This entry covers 18 crystals of space group P4/mmm. Their formation energy and volume per atom come from SevenNet-0 calculations run in SevenNet. Unlike the other columns, the mean atomic mass is not computed but simply read off from the formula.

```
crystal        formation energy (eV/atom)  mean atomic mass (u)  volume per atom (Å³)
Mg2SO                               -1.70                 24.17                14.230
Sr2TiRuO6                           -2.49                 42.02                12.394
Sr3HfTi2O9                          -3.24                 45.41                12.958
HfTiGe2O6                           -2.05                 46.76                12.755
SrZr2SnO6                           -2.76                 48.48                14.737
Co3Ru2Si5                           -0.49                 51.94                11.669
Al2NiRu                             -0.73                 53.43                12.952
TiCu                                -0.09                 55.71                14.603
Ba2Zr3PbO9                          -2.98                 59.97                15.237
BaCaSn4Pb2O12                       -1.78                 62.93                14.051
CdCo2Si                             -0.23                 64.59                12.992
LiHf2BiO6                           -2.59                 66.89                13.724
BaSn2PbO6                           -1.81                 67.79                14.377
BaHfSO2                             -2.76                 75.98                18.208
Sr2SbF                              -2.04                 79.00                30.038
Ba2CrHgS4                           -1.27                 81.94                29.673
WSiGe                               -0.17                 94.85                14.622
CaTe3                               -0.81                105.72                32.678
```

In general, where the mean atomic mass is higher, the volume per atom is larger too, with some exceptions. It does not hold for CdCo2Si and SrZr2SnO6. Here the crystal with the higher mean atomic mass, CdCo2Si (64.59 u against 48.48 u), is also the one whose volume per atom is smaller (12.992 Å³ against 14.737 Å³). The largest volume per atom belongs to CaTe3, and the smallest to Co3Ru2Si5.